For 10 crystals of space group I4/mmm that contain oxygen, I calculated shortest interatomic distances with PBEsol in the unnamed plane-wave code, and the table collects them. Keep in mind that the mean atomic mass is simply worked out from the formula.

| crystal | mean atomic mass (u) | shortest distance (Å) |
|---|---|---|
| Sr3Zr2O7 | 46.4 | 2.061 |
| Ba4Sb2O | 115.5 | 2.601 |
| Sr2RuO4 | 48.6 | 1.915 |
| Sr2IrO4 | 61.6 | 1.946 |
| Bi2TeO2 | 115.5 | 2.335 |
| Sr2CrO4 | 41.6 | 1.876 |
| Sr4P2O | 61.2 | 2.380 |
| Y2BiO2 | 83.8 | 2.209 |
| Sr3Ti2O7 | 39.2 | 1.943 |
| SiO2 | 20.0 | 1.607 |

There is a tendency for shortest interatomic distance and mean atomic mass to rise together: where the shortest interatomic distance is larger, the mean atomic mass is usually higher too. Compare Sr4P2O with Y2BiO2: Sr4P2O has the larger shortest interatomic distance, 2.380 Å against 2.209 Å, while its mean atomic mass of 61.2 u is lower than the 83.8 u of Y2BiO2.